Minimum direct gaps for a set of crystals of space group Pmm2 that contain nitrogen

For this exercise we computed the minimum direct gaps of 8 crystals of space group Pmm2 that contain nitrogen with LDA, using GPAW 26.7.0, and collected the results in the following table. Before these calculations, all structures were relaxed with a different method, rev-vdW-DF2. Keep in mind that the mean atomic mass needs no calculation at all: the formula alone determines it.

```
crystal,mean atomic mass (u),minimum direct gap (eV)
AlBN2,16.45,2.88
B2PN,16.65,1.47
Al2B2PN3,18.57,1.54
Al2B2AsN3,24.07,1.34
AlB3As2N2,29.66,0.97
Al3Ga5N8,33.85,1.60
GaB3As2N2,35.00,1.06
InBN2,38.41,0.21
```

The minimum direct gap ranges from 0.21 eV for InBN2 up to 2.88 eV for AlBN2. On the whole, the minimum direct gap falls as the mean atomic mass rises: where the mean atomic mass is higher, the minimum direct gap is usually smaller. Contrary to this tendency, Al3Ga5N8 has a higher mean atomic mass than B2PN (33.85 u against 16.65 u), while its minimum direct gap is larger (1.60 eV against 1.47 eV). The 5 crystals that contain aluminium have a mean minimum direct gap of 1.67 eV, while the others average 0.91 eV.